Each row is one of 7 crystals that contain niobium. The columns give the shear modulus, formation energy and longitudinal speed of sound. These are calculated values (PET-MAD-S 1.6, UPET).

| crystal | structure | shear modulus (GPa) | formation energy (eV/atom) | longitudinal speed of sound (km/s) |
|---|---|---|---|---|
| Ta3Nb3Al2 | Pmm2 | 59.79 | −0.2137 | 4.689 |
| Nb2WMo | Cmm2 | 64.37 | −0.0309 | 4.591 |
| HfNb3Si2Ge2 | Pm | 80.23 | −0.5716 | 5.637 |
| Nb2AsP | P1 | 93.51 | −0.9456 | 6.301 |
| TaNbB2 | P4/mmm | 145.70 | −0.6950 | 6.602 |
| TiTa2NbC4 | P2/m | 163.88 | −0.8345 | 6.646 |
| HfNb3N4 | C2/m | 187.18 | −1.2504 | 7.411 |

Nb2WMo has the highest formation energy in the table, with −0.0309 eV/atom. HfNb3N4 has the lowest formation energy, with −1.2504 eV/atom. As a rule, a higher longitudinal speed of sound comes with a lower formation energy. There may be exceptions. Compare TaNbB2 (longitudinal speed of sound 6.602 km/s, formation energy −0.6950 eV/atom) with Nb2AsP (longitudinal speed of sound 6.301 km/s, formation energy −0.9456 eV/atom). TaNbB2 has the higher longitudinal speed of sound, yet the higher formation energy.